This table brings together the density of states near the Fermi level and formation energy of 9 crystals of space group Imm2. The numbers come from calculations with PBE in VASP. Unlike the other columns, the mean atomic mass is taken straight from the formula.

| crystal | mean atomic mass (u) | DOS within 0.2 eV of the Fermi level (states/eV per atom) | formation energy (eV/atom) |
|---|---|---|---|
| Ge3Sn3Pb4 | 140 | 0.205 | 0.184 |
| TaNbBiAs | 139 | 0.296 | -0.048 |
| SrZrAu2Se4 | 111 | 0.143 | -0.783 |
| InB2Sb3 | 84 | 0.108 | 0.378 |
| SiGe8C | 62 | 0.105 | 0.266 |
| SrAl2Ga2 | 56 | 0.235 | -0.333 |
| LiInCuS3 | 47 | 0.415 | -0.358 |
| Ti4WCN4 | 44 | 0.452 | -1.232 |
| Si2C | 23 | 0.139 | 0.084 |

There is a general tendency for a higher formation energy to come with a lower density of states near the Fermi level, with some exceptions. An exception to this trend shows up with TaNbBiAs and SrZrAu2Se4. Although TaNbBiAs has the higher formation energy of the two (-0.048 eV/atom against -0.783 eV/atom), its density of states near the Fermi level is higher, at 0.296 states/eV per atom against 0.143 states/eV per atom. The highest density of states near the Fermi level belongs to Ti4WCN4 and the lowest density of states near the Fermi level to SiGe8C, with 0.452 states/eV per atom and 0.105 states/eV per atom respectively.